Calculated change in volume per atom, density of states near the Fermi level and distance to the site's neighbours of point defects in crystals that contain silicon

This table covers 9 point defects in crystals that contain silicon. Their change in volume per atom, density of states near the Fermi level and distance to the site's neighbours were calculated with PBEsol using the unnamed plane-wave code.

\begin{tabular}{lrrrrr}
\hline
crystal & crystal structure & defect & change in volume (\%) & DOS within 0.4 eV of the Fermi level (states/eV per atom) & mean distance to neighbours (Å) \\
\hline
V3Si & Pm-3n & Fe-doped, cell of 32 atoms & -1.082 & 1.13 & 2.6789 \\
TiTaSi2 & P-6m2 & Nb-doped, cell of 36 atoms & 0.037 & 0.50 & 2.7998 \\
Ta2Si & I4/mcm & Mn-doped, cell of 24 atoms & -0.088 & 0.62 & 2.5574 \\
BaSi2 & P6/mmm & K-doped, cell of 36 atoms & -0.302 & 0.54 & 3.4599 \\
ZrHfTi2Si8 & Cm & 12.5\% Ta & 0.251 & 0.32 & 2.6871 \\
Si2Ge3Pb & Imm2 & 16.7\% As & 0.518 & 0.25 & 2.5863 \\
NiSi & P2\_13 & 25\% Sn & 11.670 & 0.43 & 2.5675 \\
NiPdSiGe & Pm & Al-doped, cell of 32 atoms & -0.248 & 0.28 & 2.5686 \\
HfSi2 & Cmcm & 12.5\% Ga & 0.972 & 0.18 & 2.6994 \\
\hline
\end{tabular}

The change in volume per atom ranges from -1.082 % for Fe-doped V3Si to 11.670 % for NiSi with 25% Sn. In most cases, a crystal whose change in volume per atom is larger has a lower density of states near the Fermi level. Nb-doped TiTaSi2 runs against this tendency: its change in volume per atom of 0.037 % is larger than that of Al-doped NiPdSiGe (-0.248 %), yet its density of states near the Fermi level, 0.50 states/eV per atom, is higher than the 0.28 states/eV per atom of Al-doped NiPdSiGe. In the comparison of NiSi with 25% Sn with Si2Ge3Pb with 16.7% As, too, the tendency does not hold. With 11.670 %, NiSi with 25% Sn has the larger change in volume per atom of the two (Si2Ge3Pb with 16.7% As: 0.518 %), yet its density of states near the Fermi level of 0.43 states/eV per atom is higher than the 0.25 states/eV per atom found for Si2Ge3Pb with 16.7% As.